# Density, mean nearest-neighbour distance and formation energy of crystals of four elements

The density, mean nearest-neighbour distance and formation energy of 13 crystals of four elements were calculated with Quantum ESPRESSO 7.5 at the PBE level and are collected in the table.

| crystal | structure | density (g/cm³) | mean nearest-neighbour distance (Å) | formation energy (eV/atom) |
|---|---|---|---|---|
| Pd3Rh3Bi5Sb | Cm | 11.19 | 2.7763 | −0.2337 |
| ZrInCoAu | P4mm | 10.55 | 2.7879 | −0.2482 |
| La2ScAlO6 | R-3 | 6.00 | 2.0485 | −3.3821 |
| Ba2NbPO6 | P4/mmm | 5.90 | 2.1749 | −2.3606 |
| Ba3CaTi4O12 | Im-3m | 5.45 | 2.1603 | −3.0792 |
| Ti2MnCdO6 | R-3 | 5.14 | 1.9465 | −2.3359 |
| ScAlGaN3 | I4mm | 5.07 | 2.0446 | −0.9540 |
| Na2ZrWS4 | P-6m2 | 4.89 | 2.5984 | −1.0196 |
| Ga3InSbP3 | Pmm2 | 4.62 | 2.4571 | −0.2637 |
| KIn2AgSe4 | I-4 | 4.49 | 2.7061 | −0.6066 |
| Al2Ga4Sb3P3 | P-4m2 | 4.36 | 2.4915 | −0.2549 |
| SrCaMo2O8 | I-4 | 4.35 | 1.9112 | −2.5463 |
| Li2BiSbF12 | P-1 | 3.99 | 1.9903 | −2.3271 |

In most cases a crystal with a larger mean nearest-neighbour distance also has a higher formation energy. Compare La2ScAlO6 and Ti2MnCdO6: 2.0485 Å against 1.9465 Å for the mean nearest-neighbour distance, but −3.3821 eV/atom against −2.3359 eV/atom for the formation energy, so the formation energy of La2ScAlO6 is lower despite its larger mean nearest-neighbour distance. The highest formation energy belongs to Pd3Rh3Bi5Sb (−0.2337 eV/atom), the lowest formation energy to La2ScAlO6 (−3.3821 eV/atom). Some of these crystals exist only on paper, and calculations of this sort do not show which of them can be made.